### The band gaps of crystals that contain nitrogen

Using VASP 6.6.1 and PBE+D3, we obtained the band gaps of 8 crystals that contain nitrogen, listed in the table that follows. Before the calculations reported here, each structure was relaxed with PBEsol. The mean atomic mass needs no calculation beyond the formula of each crystal.

```
crystal         structure  band gap (eV)  mean atomic mass (u)
AlGa2In3AsN5         P3m1           0.00                 54.65
Ga2PN               P-4m2           0.00                 46.11
InN           zinc blende           0.00                 64.41
Si3N4               I-43d           4.11                 20.04
Li3N               P6/mmm           1.11                  8.71
AlN              wurtzite           4.13                 20.49
GaAlN2               P3m1           2.87                 31.18
GaIn2AsN2            Imm2           0.00                 67.05
```

Broadly, where the mean atomic mass is higher, the band gap is smaller. The trend does not hold for AlN and Li3N. Although the mean atomic mass of AlN is higher (20.49 u versus 8.71 u), its band gap (4.13 eV) is larger than that of Li3N (1.11 eV). The 3 crystals that contain indium have a mean band gap of 0.00 eV, compared with 2.44 eV for the rest.